Table of band gap and volume per atom for crystals of space group Imm2

For 9 crystals of space group Imm2, the band gap and volume per atom were calculated with rev-vdW-DF2, using Quantum ESPRESSO 7.5, and are collected in the table.

```
crystal      band gap (eV)  volume per atom (Å³)
AlB3AsN3             1.044                11.869
SiGe3                0.000                22.341
AlB3SbN3             0.735                12.838
W3MoS8               0.911                18.020
B4PN3                1.381                10.808
WMo3Te2S6            0.293                20.111
Ge3Sn                0.000                26.185
AlPd3Pb2Br2          0.000                24.337
AlB3PN3              1.159                11.437
```

The band gap decreases steadily down the group in the series AlB3PN3 1.159 eV, AlB3AsN3 1.044 eV, AlB3SbN3 0.735 eV, in which only one element is varied. In general, the band gap is smaller where the volume per atom is larger. An exception is seen for W3MoS8 and AlB3SbN3: W3MoS8 has the larger volume per atom of the two (18.020 Å³ against 12.838 Å³), yet its band gap is larger (0.911 eV against 0.735 eV).